Crystals with the fluorite structure: Fermi velocity and density of states near the Fermi level

Calculated values of the Fermi velocity and density of states near the Fermi level follow for 6 crystals with the fluorite structure. The method is PBE, and the program is FLEUR MaX-R8.1. The structures used here are those relaxed with r2SCAN. The mean atomic mass is not a calculated result. It follows from the formula.

```
crystal	mean Fermi velocity (×10⁵ m/s)	DOS within 0.2 eV of the Fermi level (states/eV per atom)	mean atomic mass (u)
LaH2	4.944	0.329	47
CoSi2	7.499	0.339	38
TiH2	1.907	0.578	17
WSi2	4.752	0.805	80
LaN2	3.000	1.441	56
LaI2	1.340	1.992	131
```

The Fermi velocity tends to fall as the density of states near the Fermi level rises. CoSi2 and LaH2 run against this tendency. CoSi2 has the higher density of states near the Fermi level, 0.339 states/eV per atom against 0.329 states/eV per atom, but its Fermi velocity, 7.499 ×10⁵ m/s, is higher than the 4.944 ×10⁵ m/s of LaH2.